Below are 8 films with (11-20) faces that contain silver. Their density of states near the Fermi level and work function come from calculations with r2SCAN, run in VASP 6.6.1. The crystal structures were relaxed beforehand with PBE, a different method from the one used for these values.

| crystal | crystal structure | film | DOS within 0.2 eV of the Fermi level (states/eV per atom) | work function (eV) |
|---|---|---|---|---|
| AlCoAg(11-20) | P3m1 | 5.6 Å | 0.415 | 4.15 |
| AgAu2Pd(11-20) | P-6m2 | 4.3 Å | 0.623 | 4.97 |
| Cu3AgPt(11-20) | R3m | 4.1 Å | 0.612 | 4.61 |
| Al2CuAg(11-20) | R3m | 8.6 Å | 0.352 | 4.11 |
| InAg(11-20) | WC type | 9.7 Å | 0.358 | 4.00 |
| Al3CoNiAg(11-20) | P3m1 | 8.4 Å | 0.575 | 4.76 |
| InAg2(11-20) | R-3m | 7.8 Å | 0.294 | 4.14 |
| AgW2(11-20) | CdI2 type | 11.6 Å | 0.804 | 4.97 |

The work function and the density of states near the Fermi level tend to move together. A crystal with a larger work function usually has a higher density of states near the Fermi level as well. InAg2(11-20) and InAg(11-20) go against this tendency. InAg2(11-20) has the larger work function of the two (4.14 eV and 4.00 eV), but its density of states near the Fermi level of 0.294 states/eV per atom is lower than that of InAg(11-20), which is 0.358 states/eV per atom. For the density of states near the Fermi level, the two ends of the range are AgW2(11-20) and InAg2(11-20). AgW2(11-20) sits at the top with 0.804 states/eV per atom, and InAg2(11-20) sits at the bottom with 0.294 states/eV per atom.